## Mean nearest-neighbour distance, effective electron mass and minimum direct gap for a set of crystals of four elements

Below are calculated values of mean nearest-neighbour distance, effective electron mass and minimum direct gap for 12 crystals of four elements. The calculations used PBE in VASP 6.6.1.

| crystal | structure | mean nearest-neighbour distance (Å) | electron mass (mₑ) | minimum direct gap (eV) |
|---|---|---|---|---|
| Na3VH6O7 | R3 | 1.449 | 4.706 | 3.9 |
| Li3SbTe4O12 | P1 | 1.927 | 1.083 | 2.6 |
| Mg2ZnHgO4 | Amm2 | 2.014 | 0.216 | 0.7 |
| LaSc2AlO6 | P3m1 | 2.151 | 1.971 | 3.2 |
| SiPb2N2Cl2 | C2/m | 2.206 | 0.546 | 2.6 |
| Ca2ZrSnO6 | P4/mmm | 2.207 | 0.320 | 2.9 |
| ZrHf2Pb3O9 | P-3m1 | 2.238 | 0.281 | 2.5 |
| GaCo4AuS8 | F-43m | 2.273 | 0.483 | 0.6 |
| YPb2BiO6 | Fm-3m | 2.293 | 0.332 | 1.9 |
| Lu4HfSe4O4 | C2/m | 2.347 | 0.325 | 1.0 |
| MgZn3SeS3 | R3m | 2.387 | 0.165 | 1.6 |
| Zn3Cd3Se2S4 | P3m1 | 2.454 | 0.112 | 0.7 |

Sorting by effective electron mass roughly sorts by mean nearest-neighbour distance in the opposite direction. The match is not exact. GaCo4AuS8 has a larger effective electron mass than Mg2ZnHgO4, at 0.483 mₑ against 0.216 mₑ. Yet its mean nearest-neighbour distance is larger, at 2.273 Å against 2.014 Å. The mean nearest-neighbour distance is largest for Zn3Cd3Se2S4, with 2.454 Å. It is smallest for Na3VH6O7, with 1.449 Å.